# Formation energy, Debye temperature and volume per atom for a set of crystals of space group Cc

For 7 crystals of space group Cc, we calculated the formation energy, Debye temperature and volume per atom with SevenNet-l3i5 as implemented in SevenNet.

```
crystal  formation energy (eV/atom)  elastic Debye temperature (K)  volume per atom (Å³)
GaSbTe3                      -0.156                             98                 35.99
GaCuSeS                      -0.533                            278                 20.79
SiGeP2O                      -0.590                            321                 18.26
BiSbTe3                      -0.086                             90                 35.60
GeCO4                        -1.227                            448                 11.53
NbBiO5                       -1.586                            368                 13.54
HfSiN2O                      -1.890                            407                 15.34
```

- The highest Debye temperature in the table belongs to GeCO4, at 448 K, and the lowest Debye temperature to BiSbTe3, at 90 K.
- In most cases, the crystals with the higher Debye temperature have the smaller volume per atom.
- The tendency does not hold for GaSbTe3 and BiSbTe3. Although GaSbTe3 has a higher Debye temperature, 98 K compared with 90 K, its volume per atom of 35.99 Å³ is larger than the 35.60 Å³ of BiSbTe3.
- The 4 crystals that contain oxygen have a mean Debye temperature of 386 K, compared with 155 K for the others.